For 13 crystals of two elements, the density and volume per atom were calculated with PBE, using VASP 6.6.1, and are given in the following table. Unlike the other columns, the mean atomic mass is obtained from the formula and not from calculation.

| crystal | density (g/cm³) | volume per atom (Å³) | mean atomic mass (u) |
|---|---|---|---|
| Ir2B (I4_1/amd) | 17.64 | 12.40 | 131.8 |
| ZrOs (CsCl type) | 13.22 | 17.67 | 140.7 |
| Cd3O (P6_3/mcm) | 7.60 | 19.30 | 88.3 |
| B3As5 (P4/mmm) | 5.57 | 15.17 | 50.9 |
| SrHf (zinc blende) | 5.03 | 43.92 | 133.1 |
| SbP5 (P-62m) | 4.01 | 19.07 | 46.1 |
| AlIn7 (Fm-3m) | 3.90 | 44.26 | 103.8 |
| ZrH4 (Ccce) | 3.40 | 9.29 | 19.1 |
| B2P3 (P6mm) | 3.29 | 11.55 | 22.9 |
| AlN (Pm) | 2.88 | 11.81 | 20.5 |
| Si2Br3 (P-3m1) | 2.81 | 34.95 | 59.2 |
| B3N (Cmcm) | 2.07 | 9.31 | 11.6 |
| Li3Si2 (P-3m1) | 1.61 | 15.87 | 15.4 |

The volume per atom ranges from 9.29 Å³ for ZrH4 to 44.26 Å³ for AlIn7. A higher mean atomic mass goes, as a rule, with a larger volume per atom. Of Ir2B and SbP5, it is Ir2B that has the higher mean atomic mass (131.8 u, against 46.1 u for SbP5). Its volume per atom, however, is smaller: 12.40 Å³ against 19.07 Å³. A similar mean atomic mass does not imply a similar volume per atom. For Ir2B and SrHf the mean atomic mass is 131.8 u and 133.1 u, while the volume per atom is 12.40 Å³ and 43.92 Å³.